## Films with (100) faces: electron affinity, minimum direct gap and ionisation energy

The table below gives the electron affinity, minimum direct gap and ionisation energy of 10 films with (100) faces, calculated with LDA in VASP.

```
crystal	crystal structure	film	electron affinity (eV)	minimum direct gap (eV)	ionisation energy (eV)
SnO2(100)	I4_1/amd	8.0 Å	5.583	1.61	7.15
ZrTiO4(100)	P2_1	14.5 Å	5.117	2.43	7.55
Hf3Ti2O10(100)	–	9 Å, Ti at the surface	4.605	1.52	6.12
SiGeN2O(100)	P2_1	4.8 Å	4.326	2.93	7.15
CsPbBr3(100)	I4/mcm	4.0 Å	4.217	1.70	5.92
CO2(100)	P4_12_12	9.9 Å	4.124	4.36	8.46
GaIn2P3(100)	Imm2	4.0 Å	3.926	1.78	5.57
YSc5N6(100)	C2/m	9.6 Å	3.405	0.50	3.62
LiAgS(100)	Cmcm	9.0 Å	3.366	2.14	5.42
YBiTeO2(100)	I4mm	3.9 Å	3.081	1.59	4.67
```

There is a general tendency for a higher ionisation energy to be accompanied by a larger electron affinity. Compare CO2(100) with Hf3Ti2O10(100): the ionisation energy is 8.46 eV for CO2(100) and 6.12 eV for Hf3Ti2O10(100), so higher for CO2(100), whereas the electron affinity of CO2(100), 4.124 eV, is smaller than that of Hf3Ti2O10(100), 4.605 eV.